The table below lists the electron affinity, ionisation energy and minimum direct gap of 11 films with (111) faces, all calculated with r2SCAN in VASP. All structures used here had first been relaxed with PBEsol.

| crystal | crystal structure | film | electron affinity (eV) | ionisation energy (eV) | minimum direct gap (eV) |
|---|---|---|---|---|---|
| Cs2GeCl6(111) | Fm-3m | 17.7 Å | 4.2 | 6.87 | 2.7 |
| Cu2O(111) | Pn-3m | 9.8 Å | 4.1 | 4.86 | 0.7 |
| Si(111) | diamond | 12.5 Å, H-capped | 3.7 | 4.93 | 2.1 |
| CaCl2(111) | – | 8 Å, Cl at the surface | 1.8 | 7.68 | 5.9 |
| CaF2(111) | fluorite | 6.2 Å | 0.9 | 8.47 | 7.7 |
| Ag8SeO3(111) | – | 11 Å, Se at the surface | 4.4 | 5.25 | 0.9 |
| Ca2OsH6(111) | Fm-3m | 8.3 Å | 0.8 | 3.90 | 3.1 |
| Si3Br(111) | – | 9 Å, H-capped, Br at the surface | 4.4 | 5.54 | 1.8 |
| Si3F(111) | – | 9 Å, H-capped, F at the surface | 5.8 | 6.90 | 1.6 |
| Si3Cl(111) | – | 9 Å, H-capped, Cl at the surface | 4.7 | 5.90 | 1.9 |
| C(111) | diamond | 10.3 Å, H-capped | 0.4 | 3.64 | 3.2 |

CaF2(111) has the largest minimum direct gap here, 7.7 eV, while Cu2O(111) has the smallest minimum direct gap, 0.7 eV. As a rule of thumb for this table, the electron affinity is smaller in crystals whose minimum direct gap is larger.

Not every pair fits. Si3Cl(111) has a minimum direct gap of 1.9 eV and Cu2O(111) one of 0.7 eV, so the minimum direct gap of Si3Cl(111) is larger, but the electron affinity of Si3Cl(111) is larger: 4.7 eV, compared with 4.1 eV for Cu2O(111). Taking only the 3 crystals that contain calcium, we get a mean minimum direct gap of 5.6 eV. The other crystals give 1.9 eV.